# Table of volume per atom and Fermi velocity for crystals of two elements

Listed are 8 crystals of two elements with their volume per atom and Fermi velocity, as calculated with LDA in GPAW.

| crystal | structure | volume per atom (Å³) | mean Fermi velocity (×10⁵ m/s) |
|---|---|---|---|
| Ag2Cl | CdI2 type | 17.477 | 9.2 |
| SiPb2 | fluorite | 27.502 | 8.2 |
| ScS | rock salt | 16.556 | 7.7 |
| LuH2 | fluorite | 9.857 | 7.2 |
| SnC | rock salt | 12.954 | 6.7 |
| NbH2 | fluorite | 7.510 | 5.7 |
| VAl | P4/mmm | 13.542 | 3.6 |
| NiCu | P4/mmm | 10.436 | 3.0 |

In most cases the Fermi velocity is higher where the volume per atom is larger. Although the volume per atom of VAl is larger than that of LuH2 (13.542 Å³ against 9.857 Å³), its Fermi velocity is lower (3.6 ×10⁵ m/s against 7.2 ×10⁵ m/s). NiCu and NbH2 also depart from the tendency: NiCu has the larger volume per atom (10.436 Å³ against 7.510 Å³), yet its Fermi velocity is lower (3.0 ×10⁵ m/s against 5.7 ×10⁵ m/s). The Fermi velocity ranges from 3.0 ×10⁵ m/s for NiCu to 9.2 ×10⁵ m/s for Ag2Cl.